Films with (100) faces and their mean nearest-neighbour distance and surface energy

We calculated the mean nearest-neighbour distance and surface energy of 6 films with (100) faces with PET-OMAD-S+D3(BJ) in UPET 0.3.1. The results are collected in the table below.

```
crystal           crystal structure   film  mean nearest-neighbour distance (Å)  surface energy (J/m²)
Zn3Hg2Te5(100)                I-4m2  4.4 Å                                 2.61                    0.4
Mg4CdS5(100)                  I-4m2  8.1 Å                                 2.39                    0.8
Sr2Ca2SiGe(100)              Pmn2_1  4.9 Å                                 2.93                    0.8
Na3VO4(100)                   I-42m  5.0 Å                                 1.88                    1.0
Al3Ga2As3P2(100)               Imm2  6.0 Å                                 2.37                    1.1
Sr2HfTiO6(100)                 I4/m  5.6 Å                                 2.00                    1.5
```

When the crystals are compared by surface energy, those with a higher surface energy mostly have a smaller mean nearest-neighbour distance. Compare Sr2Ca2SiGe(100) and Zn3Hg2Te5(100). Sr2Ca2SiGe(100) has the higher surface energy, 0.8 J/m² against 0.4 J/m². Its mean nearest-neighbour distance, however, is larger: 2.93 Å against 2.61 Å. Of all crystals in the table, Sr2Ca2SiGe(100) has the largest mean nearest-neighbour distance and Na3VO4(100) the smallest.